**Crystals that contain molybdenum and their calculated product of resistivity and mean free path, elastic constant C13 and elastic constant C11**

Collected here are the product of resistivity and mean free path, elastic constant C13 and elastic constant C11 of 9 crystals that contain molybdenum. None of the values is taken from experiment, since each was obtained in an r2SCAN calculation with the unnamed plane-wave code.

```
crystal    structure  resistivity × mean free path (×10⁻¹⁶ Ω m²)  C13 (GPa)  C11 (GPa)
TaMoN2         P-6m2                                         8.8     219.28        626
TaNbMo          P3m1                                         6.2     180.68        290
Cu2RuMo       P4/mmm                                         7.5     179.85        326
HfMoN           P3m1                                        14.2     150.34        434
VMoC            P3m1                                         9.4     148.24        512
TiMoGe          P3m1                                        18.8     136.60        177
TiTaAlMo        P4mm                                        20.6     116.68        277
WMoSi2Ge2       P4mm                                        59.6      89.99        395
WMoSi2Ge2     P4/mmm                                        55.1      89.60        393
```

- The calculated product of resistivity and mean free path reaches its largest value for WMoSi2Ge2 (P4mm), namely 59.6 ×10⁻¹⁶ Ω m², and its smallest for TaNbMo, namely 6.2 ×10⁻¹⁶ Ω m².
- On the whole, the product of resistivity and mean free path is smaller where the elastic constant C13 is higher, even if not every pair of crystals follows this pattern.
- One pair that departs from this trend is TaMoN2 and TaNbMo. Although the elastic constant C13 of TaMoN2 is higher (219.28 GPa compared with 180.68 GPa), its product of resistivity and mean free path of 8.8 ×10⁻¹⁶ Ω m² is larger than the 6.2 ×10⁻¹⁶ Ω m² found for TaNbMo.
- Splitting the table into the 3 crystals that contain germanium and the rest, we obtain mean product of resistivity and mean free path values of 44.5 ×10⁻¹⁶ Ω m² and 11.1 ×10⁻¹⁶ Ω m², respectively.